# Table: net spin moments per atom of crystals of space group P4mm

This table covers 9 crystals of space group P4mm. It shows net spin moments per atom. These were computed with PBEsol, using GPAW. Before these calculations, the structures had been relaxed with PBE. Mean atomic mass comes from the formula alone. No calculation is needed.

| crystal | net moment per atom (μB) | mean atomic mass (u) |
|---|---|---|
| CrGaFeCu | 0.00 | 60.28 |
| CeTi2Ga2Sb | 0.13 | 82.84 |
| AlCoCuPt | 0.27 | 86.14 |
| Li3Zn3Cr2 | 0.95 | 40.12 |
| MnPdPt2 | 1.03 | 137.88 |
| TiFe2Pd | 1.07 | 66.49 |
| FeCo2Ni4Pt | 1.14 | 75.45 |
| Mn6ZnHgCN | 1.45 | 62.16 |
| Mn2FeCo | 1.69 | 56.16 |

The net spin moment per atom ranges from 0.00 μB for CrGaFeCu to 1.69 μB for Mn2FeCo. Knowing the net spin moment per atom of a crystal here does not help to guess its mean atomic mass. Split the table in two. The 3 crystals that contain manganese have a mean net spin moment per atom of 1.39 μB. The rest have a mean of 0.59 μB.